The following table contains calculated transverse speed of sound and shear modulus for 11 crystals of two elements. The calculations were done with PBEsol in the unnamed plane-wave code.

```
crystal    structure  transverse speed of sound (km/s)  shear modulus (GPa)
VRh3      Cu3Au type                              3.96                176.9
NbGe2         I4/mmm                              3.88                124.3
HfO2          Pca2_1                              3.29                114.1
VNi2            Immm                              3.42                 99.0
NiMo3     Cu3Au type                              2.91                 86.8
TiO2        I4_1/amd                              3.85                 57.9
NaNi2    cubic Laves                              3.16                 57.3
LuS        rock salt                              2.34                 50.6
Ti3Ni2         P-3m1                              2.38                 33.0
ThSc3     Cu3Au type                              2.30                 31.8
In3Au           Pmm2                              0.76                  5.8
```

Looking at the transverse speeds of sound and shear moduli together, a higher transverse speed of sound is mostly accompanied by a higher shear modulus. For TiO2 and HfO2, the trend is reversed: TiO2 has the higher transverse speed of sound of the two (3.85 km/s and 3.29 km/s), but the shear modulus of TiO2 (57.9 GPa) is lower than that of HfO2 (114.1 GPa). The lowest shear modulus in this set is that of In3Au (5.8 GPa), and the highest is that of VRh3 (176.9 GPa).